### Point defects in crystals that contain magnesium, calculated gap between filled and empty levels and defect formation energy

The table lists 11 point defects in crystals that contain magnesium with their gap between filled and empty levels and defect formation energy, calculated with PBE in VASP.

```json
[
  {"crystal": "Li2MgMn3O8", "crystal structure": "R-3m", "defect": "Mn vacancy, cell of 27 atoms", "gap between filled and empty levels (eV)": 0.000, "defect formation energy (eV)": 8.7},
  {"crystal": "MgZnSi2N4", "crystal structure": "P2_1", "defect": "Si-on-N antisite (site 2 of 4), cell of 32 atoms", "gap between filled and empty levels (eV)": 0.175, "defect formation energy (eV)": 6.1},
  {"crystal": "MgZn4CdO6", "crystal structure": "Cm", "defect": "Zn vacancy (site 1 of 4), cell of 35 atoms", "gap between filled and empty levels (eV)": 0.000, "defect formation energy (eV)": 5.2},
  {"crystal": "MgGeO3", "crystal structure": "C2/m", "defect": "Ge-on-Mg antisite, cell of 30 atoms", "gap between filled and empty levels (eV)": 1.198, "defect formation energy (eV)": 4.9},
  {"crystal": "MgTe", "crystal structure": "Cmc2_1", "defect": "Te interstitial, +1.5% biaxial strain in the (10-10) plane, cell of 33 atoms", "gap between filled and empty levels (eV)": 1.744, "defect formation energy (eV)": 3.0},
  {"crystal": "Mg2Cd4TeS5", "crystal structure": "P3m1", "defect": "Te vacancy, cell of 47 atoms", "gap between filled and empty levels (eV)": 0.259, "defect formation energy (eV)": 2.6},
  {"crystal": "MgZnCdTe3", "crystal structure": "P3m1", "defect": "Te vacancy (next to 1 Cd and 3 Zn), cell of 23 atoms", "gap between filled and empty levels (eV)": 1.134, "defect formation energy (eV)": 2.5},
  {"crystal": "MgZn3O4", "crystal structure": "R3m", "defect": "Zn-on-Mg antisite, cell of 32 atoms", "gap between filled and empty levels (eV)": 0.948, "defect formation energy (eV)": 2.4},
  {"crystal": "Mg2Zn3O5", "crystal structure": "R3m", "defect": "Zn-on-Mg antisite (site 2 of 2), cell of 30 atoms", "gap between filled and empty levels (eV)": 1.127, "defect formation energy (eV)": 2.4},
  {"crystal": "Na2MgPb", "crystal structure": "P6_3/mmc", "defect": "Na vacancy, cell of 31 atoms", "gap between filled and empty levels (eV)": 0.000, "defect formation energy (eV)": 0.6},
  {"crystal": "Mg2Hg3Te4S", "crystal structure": "Cm", "defect": "S-on-Te antisite (site 2 of 4), cell of 30 atoms", "gap between filled and empty levels (eV)": 0.184, "defect formation energy (eV)": -0.1}
]
```

The Mn vacancy in Li2MgMn3O8 has the highest defect formation energy (8.7 eV) and the S-on-Te antisite in Mg2Hg3Te4S the lowest defect formation energy (-0.1 eV). No tendency linking the gap between filled and empty levels to the defect formation energy can be made out from these values. The energies listed are for neutral defects, with the pure elements as the source and sink of the exchanged atoms.